This table holds calculated mean nearest-neighbour distance and density for 6 crystals that contain tin. The method is r2SCANh, and the program is VASP. Mean atomic mass is given for reference. It is determined by the formula, not computed.

```
crystal    structure  mean atomic mass (u)  mean nearest-neighbour distance (Å)  density (g/cm³)
SnSe       rock salt                 98.84                               3.0029             6.06
CaSnSe2       P4/mmm                 79.18                               2.9904             4.91
Li2CdSnS4      I-42m                 46.66                               2.4232             3.43
CdCu2SnS4      I-42m                 60.81                               2.3595             4.77
Cu2ZnSnS4        I-4                 54.93                               2.3253             4.61
CeSnO4        P4/mmm                 53.80                               2.2468             7.38
```

Crystals with a larger mean nearest-neighbour distance mostly have a higher mean atomic mass too. Li2CdSnS4 and Cu2ZnSnS4 go against this. Li2CdSnS4 has the larger mean nearest-neighbour distance, 2.4232 Å to 2.3253 Å, while its mean atomic mass of 46.66 u is lower than the 54.93 u of Cu2ZnSnS4. The mean nearest-neighbour distance ranges from 2.2468 Å for CeSnO4 up to 3.0029 Å for SnSe.